For 17 crystals that contain silicon, the minimum optical phonon frequency, density and maximum zone-centre phonon frequency without LO shift were calculated with PET-OMat-S using UPET and are given below. Mean atomic masses are obtained from the chemical formula, not from the calculations.

| crystal | min. optical phonon at Γ (cm⁻¹) | mean atomic mass (u) | density (g/cm³) | max. phonon at Γ, no LO shift (cm⁻¹) |
|---|---|---|---|---|
| ZrCo3Si4 (Pmm2) | -35.82 | 47.5 | 6.08 | 465.77 |
| ZnCuSi2 (Pmn2_1) | 51.89 | 46.3 | 5.07 | 339.45 |
| Zr4SiGe3 (Pmm2) | 85.60 | 76.4 | 5.93 | 324.14 |
| HfTi2MoSi4 (Pm) | 138.50 | 60.3 | 6.58 | 442.04 |
| Si2Ge (I-4m2) | 102.65 | 42.9 | 3.33 | 472.03 |
| Co3Si2SeS (R3m) | -71.62 | 49.1 | 6.16 | 468.93 |
| Hf2W3Si10 (C2/m) | 73.60 | 79.3 | 9.01 | 376.98 |
| TiMoSi (P-62m) | 97.45 | 57.3 | 6.28 | 439.38 |
| Mo3Si4Ge2 (C2/m) | 150.08 | 60.6 | 7.11 | 396.43 |
| V2Co3PtSi2 (Pm) | 72.33 | 66.2 | 8.81 | 360.89 |
| Ru2SiSn (P-6m2) | -158.72 | 87.2 | 8.10 | 364.64 |
| Lu3Mn3Ga2Si (P-6) | 82.87 | 95.3 | 8.64 | 296.82 |
| SiSn3Pb2 (Cm) | 20.38 | 133.1 | 6.20 | 291.97 |
| Hf2CoNi2Si4 (Imm2) | 40.17 | 71.7 | 7.68 | 413.00 |
| Si5SnPbC5 (P3) | 103.54 | 43.9 | 5.35 | 741.03 |
| MoSi2 (P6_222) | 179.63 | 50.7 | 6.22 | 410.73 |
| TiCoNiSi2 (I-4m2) | 172.36 | 44.3 | 5.72 | 540.93 |

The maximum zone-centre phonon frequency without LO shift ranges from 291.97 cm⁻¹ for SiSn3Pb2 to 741.03 cm⁻¹ for Si5SnPbC5. The maximum zone-centre phonon frequency without LO shift and the mean atomic mass tend to run in opposite directions: a higher maximum zone-centre phonon frequency without LO shift usually comes with a lower mean atomic mass. The tendency fails for Hf2CoNi2Si4 and ZnCuSi2. Although Hf2CoNi2Si4 has the higher maximum zone-centre phonon frequency without LO shift, 413.00 cm⁻¹ against 339.45 cm⁻¹, its mean atomic mass of 71.7 u is higher than the 46.3 u of ZnCuSi2. The maximum zone-centre phonon frequency without LO shift hardly distinguishes Lu3Mn3Ga2Si from SiSn3Pb2, at 296.82 cm⁻¹ and 291.97 cm⁻¹. The mean atomic mass, at 95.3 u and 133.1 u, does. In the table of phonon frequencies, imaginary modes are listed as negative values. A structure with such a mode is not stable in the form given.